### Table of band gaps for crystals that contain phosphorus

This table lists the band gaps of 12 crystals that contain phosphorus, which I calculated with r2SCAN+D3(BJ) in VASP. I took the crystal structures as relaxed with PBE+D3(BJ) and did not relax them again. The mean atomic mass is not a result of the calculations. It follows directly from each formula.

| crystal | structure | mean atomic mass (u) | band gap (eV) |
|---|---|---|---|
| Rb5PH2 | P4/mmm | 57.54 | 0.52 |
| CuBiPCl | P3m1 | 84.74 | 0.78 |
| CdPTe3 | C2/m | 105.24 | 0.56 |
| GaB5P2N4 | P3m1 | 20.15 | 0.00 |
| Ag2PH2Cl | Amm2 | 47.36 | 0.00 |
| CdHgPCl | R3m | 94.86 | 0.00 |
| LiLaPCl | R3m | 53.07 | 2.29 |
| K5PH2 | P4/mmm | 28.56 | 0.72 |
| AuSbPI | Pmc2_1 | 119.15 | 0.00 |
| SiPBr | Ima2 | 46.32 | 1.15 |
| GaAlP2 | P-3m1 | 39.66 | 0.00 |
| B4PN3 | Pmm2 | 14.53 | 0.74 |

Across this table, the band gap shows no clear dependence on the mean atomic mass.